For 9 crystals of space group R-3m, we calculated the density, elastic constant C13, mean nearest-neighbour distance and bulk modulus with PET-MAD-S 1.6 as implemented in UPET.

<table>
<tr><th>crystal</th><th>density (g/cm³)</th><th>C13 (GPa)</th><th>mean nearest-neighbour distance (Å)</th><th>bulk modulus (GPa)</th></tr>
<tr><td>K4BrCl3</td><td>2.2</td><td>13.00</td><td>3.1669</td><td>17.9</td></tr>
<tr><td>Li4CdP2</td><td>2.5</td><td>6.99</td><td>2.4908</td><td>33.3</td></tr>
<tr><td>Mg4AlSb</td><td>2.7</td><td>22.67</td><td>2.8011</td><td>43.9</td></tr>
<tr><td>Cs3RbI2Br2</td><td>3.6</td><td>8.41</td><td>3.6846</td><td>9.8</td></tr>
<tr><td>NbGaS4</td><td>4.2</td><td>56.16</td><td>2.5529</td><td>82.4</td></tr>
<tr><td>V2GaC</td><td>6.4</td><td>102.63</td><td>2.1865</td><td>149.4</td></tr>
<tr><td>SnPb6Te7</td><td>7.7</td><td>31.71</td><td>3.2570</td><td>38.4</td></tr>
<tr><td>Pb2BrN</td><td>8.8</td><td>39.30</td><td>2.7677</td><td>55.9</td></tr>
<tr><td>Ag3Au2</td><td>13.6</td><td>79.26</td><td>2.9030</td><td>106.1</td></tr>
</table>

The bulk modulus is highest for V2GaC and lowest for Cs3RbI2Br2. A higher elastic constant C13 generally goes with a higher bulk modulus, although not in every case. The tendency does not hold for K4BrCl3 and Li4CdP2. Although K4BrCl3 has a higher elastic constant C13, 13.00 GPa compared with 6.99 GPa, its bulk modulus of 17.9 GPa is lower than the 33.3 GPa of Li4CdP2.